### Calculated change in volume per atom and distance to the site's neighbours of point defects in crystals that contain zinc

16 point defects in crystals that contain zinc listed. Their change in volume per atom and distance to the site's neighbours were calculated with HISS, run in the unnamed code.

```
crystal      crystal structure                      defect  change in volume (%)  mean distance to neighbours (Å)
BaZnPdSb2               P4/nmm  Bi-doped, cell of 30 atoms                   0.7                            2.839
Zn2Sn2Sb3As                 C2  Pb-doped, cell of 32 atoms                   0.6                            2.818
ZnTe                  wurtzite   P-doped, cell of 36 atoms                   1.1                            2.810
Zn5Au                    P-62m                    6.67% Al                   1.6                            2.781
ZnGeSb2                  I-42d  Cd-doped, cell of 32 atoms                   1.3                            2.751
Zn2Sn2SbAs3                 C2  Hg-doped, cell of 32 atoms                   1.3                            2.645
Cu2ZnSnS4                  I-4  Te-doped, cell of 32 atoms                   1.1                            2.546
ZnGa2S4                  P-42m  Cd-doped, cell of 28 atoms                   2.2                            2.493
Cu2ZnSnSe4                 I-4  Co-doped, cell of 32 atoms                   1.1                            2.458
ZnS                   wurtzite  Pt-doped, cell of 36 atoms                   0.3                            2.394
ZnSnAs2                  I-42d  Si-doped, cell of 32 atoms                  −1.9                            2.386
TiZnO3                     R-3  Hg-doped, cell of 40 atoms                   2.3                            2.308
ZnGeO3                    Pnma   P-doped, cell of 40 atoms                   4.6                            2.273
InGaZnO4                   R3m  Ag-doped, cell of 28 atoms                  −0.3                            2.170
ZnWO4                     P2/c  Hf-doped, cell of 24 atoms                   1.0                            2.081
ZnAl2O4                 spinel  Ga-doped, cell of 56 atoms                   0.6                            1.964
```

P-doped ZnGeO3 has the largest change in volume per atom in the table, 4.6 %. Si-doped ZnSnAs2 has the smallest, −1.9 %. Distance to the site's neighbours and change in volume per atom do not follow each other here in any clear way. Mean change in volume per atom for the 3 crystals that contain arsenic: 0.0 %. For the rest: 1.4 %.